The table holds 18 crystals that contain bismuth. It lists their shear modulus and mean nearest-neighbour distance. SevenNet 0.13.0 was used to compute these with SevenNet-l3i5+D3(BJ). Mean atomic mass is taken from the formula. It is not part of the computed results. Calculations of this kind do not show whether all of these crystals can be made. Some exist only on paper.

| crystal | shear modulus (GPa) | mean nearest-neighbour distance (Å) | mean atomic mass (u) |
|---|---|---|---|
| Al2GaBi3 (Imm2) | 9 | 2.7563 | 125 |
| Hg3Bi2S2Cl8 (C2/m) | 10 | 2.6124 | 91 |
| Zn3Bi2S2Cl8 (C2/m) | 13 | 2.5640 | 64 |
| InBiTeSe2 (R3m) | 13 | 2.8873 | 122 |
| CaMg2Bi2 (P-3m1) | 15 | 2.9757 | 101 |
| Bi2Sb2TeSe3S2 (Cm) | 15 | 2.7846 | 109 |
| Bi2Se3 (R-3m) | 15 | 2.9057 | 131 |
| Bi2Sb2Te2Se3S (Cm) | 16 | 2.8523 | 119 |
| BiSbTe2Se (R3m) | 16 | 3.0152 | 133 |
| Bi2Te3 (R-3m) | 16 | 3.1061 | 160 |
| Bi2Sb4Te8Se (Cm) | 16 | 2.9946 | 134 |
| Bi2Te2S (R-3m) | 17 | 3.0046 | 141 |
| MnBi2Te2Se2 (R-3m) | 18 | 2.9024 | 127 |
| Bi4SeS5 (Pm) | 18 | 2.7807 | 108 |
| Bi2O3 (Fd-3m) | 20 | 2.1500 | 93 |
| Li2YBiS4 (C2/m) | 27 | 2.6786 | 55 |
| TaBi2AsO8 (P2/c) | 35 | 1.8857 | 67 |
| Y4NbBi2SbO14 (C2/m) | 74 | 2.1240 | 55 |

The highest shear modulus belongs to Y4NbBi2SbO14, with 74 GPa. The lowest belongs to Al2GaBi3, with 9 GPa. The mean atomic mass does not follow the shear modulus in any clear way here. Among the crystals here, 3 contain oxygen. For these, the shear modulus averages 43 GPa. For all others it averages 16 GPa.